The table below lists the maximum atomic spin moment, volume per atom and formation energy of 6 crystals of space group P3m1, all of which were calculated with PBEsol in VASP. However, such calculations say nothing about whether all of these crystals can be made, and some exist only as theoretical structures.

```
crystal,max. spin moment of an atom (μB),volume per atom (Å³),formation energy (eV/atom)
CoNiMo,0.9,12.1,0.20
Ti2Sn2Pb3C3,1.2,20.4,1.03
Co5CuAg2,1.7,12.2,0.26
Co9Pd5,1.9,12.1,0.09
TiNbCrN3,2.2,9.4,-1.24
Mn5HgTe4Se2,4.3,29.2,0.03
```

The formation energy and the maximum atomic spin moment appear to be inversely linked, since a higher formation energy generally comes with a smaller maximum atomic spin moment in this set. Ti2Sn2Pb3C3 does not follow this trend, however: its formation energy is higher than that of CoNiMo (1.03 eV/atom against 0.20 eV/atom), yet its maximum atomic spin moment, 1.2 μB, is larger than the 0.9 μB of CoNiMo. The two ends of the range of formation energy are Ti2Sn2Pb3C3, with the highest formation energy of 1.03 eV/atom, and TiNbCrN3, with the lowest formation energy of −1.24 eV/atom.